## Maximum shift of a host atom and outward shift of the neighbours of point defects in crystals that contain germanium

Below are the maximum shift of a host atom and outward shift of the neighbours of 10 point defects in crystals that contain germanium. They were calculated with LAMMPS, using Tersoff.

\begin{tabular}{lrrrr}
\hline
crystal & crystal structure & defect & max. shift of a host atom (Å) & mean outward shift of neighbours (Å) \\
\hline
Si5Ge & P3m1 & Si vacancy (site 4 of 10), cell of 47 atoms & 0.758 & 0.64 \\
Si15Ge & Cm & Si vacancy (site 14 of 15), cell of 47 atoms & 0.420 & 0.13 \\
Si3Ge & C2/m & Si vacancy (next to 2 Ge and 2 Si), cell of 31 atoms & 0.250 & 0.17 \\
Si3Ge7 & Imm2 & Ge vacancy (site 3 of 4), cell of 29 atoms & 0.185 & 0.13 \\
SiGe4 & C2/m & Ge vacancy (site 4 of 4), cell of 29 atoms & 0.138 & 0.11 \\
SiGe6 & C2/m & Ge vacancy (site 2 of 6), cell of 41 atoms & 0.122 & 0.10 \\
Si7Ge & C2/m & Ge-on-Si antisite (site 1 of 7), cell of 32 atoms & 0.038 & 0.03 \\
Si4Ge3 & R3m & Si-on-Ge antisite (site 3 of 6), cell of 42 atoms & 0.036 & -0.03 \\
Si7Ge3 & Imm2 & Ge-on-Si antisite (site 4 of 4), cell of 30 atoms & 0.034 & 0.03 \\
SiGe7 & R3m & Ge-on-Si antisite, cell of 32 atoms & 0.032 & 0.03 \\
\hline
\end{tabular}

Crystals with a larger outward shift of the neighbours mostly had a larger maximum shift of a host atom as well. The Ge-on-Si antisite in SiGe7 and the Si-on-Ge antisite in Si4Ge3 did not follow this tendency. The Ge-on-Si antisite in SiGe7 had the larger outward shift of the neighbours of the two (0.03 Å against -0.03 Å), but its maximum shift of a host atom of 0.032 Å was smaller than the 0.036 Å of the Si-on-Ge antisite in Si4Ge3.